Results for point defects in crystals that contain palladium: density of states near the Fermi level, change in volume per atom and distance to the site's neighbours

This table collects our LDA results for the density of states near the Fermi level, change in volume per atom and distance to the site's neighbours of 12 point defects in crystals that contain palladium. We run all calculations in VASP 6.6.1.

\begin{tabular}{lrrrrr}
\hline
crystal & crystal structure & defect & DOS within 0.4 eV of the Fermi level (states/eV per atom) & change in volume (\%) & mean distance to neighbours (Å) \\
\hline
TiPdPt2Si4 & Pm & 12.5\% Sb & 0.530 & 4.2 & 2.72 \\
Pd3PtSi2Ge2 & Pm & 25\% Pb & 0.275 & 4.3 & 2.77 \\
PdSe2 & Pa-3 & 25\% Cu & 0.566 & -1.4 & 2.51 \\
CoPdO2 & R-3m & 14.3\% Fe & 0.411 & 0.2 & 1.88 \\
PdSb & NiAs type & Sn-doped, cell of 32 atoms & 0.426 & -0.3 & 2.73 \\
Co2Pd & CdI2 type & Ni-doped, cell of 27 atoms & 1.072 & 0.0 & 2.53 \\
LaPd2Sb2 & P4/nmm & Ca-doped, cell of 30 atoms & 0.401 & -0.2 & 3.53 \\
PdPt3Si2Ge2 & Pm & 25\% Al & 0.236 & -0.8 & 2.64 \\
NiPd & R-3m & 12.5\% Al & 1.318 & 1.0 & 2.60 \\
Cu7Pd & Pmmm & 14.3\% Cd & 0.303 & 8.0 & 2.69 \\
Ag2Au2PdSb & P-4m2 & 25\% Cd & 0.425 & 1.1 & 2.81 \\
PdTeSe & P3m1 & P-doped, cell of 27 atoms & 0.389 & -1.2 & 2.45 \\
\hline
\end{tabular}

PdPt3Si2Ge2 with 25% Al gives the lowest density of states near the Fermi level we find in this table, 0.236 states/eV per atom, while NiPd with 12.5% Al gives the highest density of states near the Fermi level, 1.318 states/eV per atom. No clear tendency connects distance to the site's neighbours and density of states near the Fermi level in the table. PdPt3Si2Ge2 with 25% Al and NiPd with 12.5% Al have nearly the same distance to the site's neighbours (2.64 Å and 2.60 Å), but clearly different values of density of states near the Fermi level: 0.236 states/eV per atom and 1.318 states/eV per atom.